For 13 crystals of two elements, the bulk modulus, Debye temperature and Poisson's ratio were computed at the PET-OMAD-S+D3(BJ) level with UPET. The results are collected in the table.

| crystal | bulk modulus (GPa) | elastic Debye temperature (K) | Poisson's ratio |
|---|---|---|---|
| LiBr (zinc blende) | 23.25 | 162 | 0.384 |
| SrSe (rock salt) | 52.76 | 267 | 0.265 |
| SrS (rock salt) | 56.98 | 335 | 0.248 |
| InAs (zinc blende) | 58.05 | 230 | 0.312 |
| CuBr (zinc blende) | 61.11 | 152 | 0.432 |
| InP (zinc blende) | 71.05 | 289 | 0.308 |
| ZnSe (P6_222) | 76.95 | 297 | 0.300 |
| BP (zinc blende) | 165.82 | 975 | 0.176 |
| Ge3C5 (Cm) | 207.36 | 785 | 0.206 |
| AlN (P6_3/mmc) | 218.48 | 914 | 0.265 |
| GeO2 (P4_2/mnm) | 235.39 | 698 | 0.279 |
| GeO2 (rutile) | 235.45 | 713 | 0.271 |
| AlN (rock salt) | 265.93 | 1223 | 0.157 |

The Poisson's ratio is mostly lower where the Debye temperature is higher. This tendency is not followed by GeO2 (P4_2/mnm) and SrSe. Although GeO2 (P4_2/mnm) has the higher Debye temperature (698 K against 267 K), its Poisson's ratio is higher (0.279 against 0.265). GeO2 (rutile) and SrS also depart from the tendency. Although a higher Debye temperature is found for GeO2 (rutile) (713 K against 335 K), its Poisson's ratio is higher, with 0.271 against 0.248 for SrS. The highest Poisson's ratio in the table is found for CuBr (0.432), the lowest for AlN (rock salt) (0.157).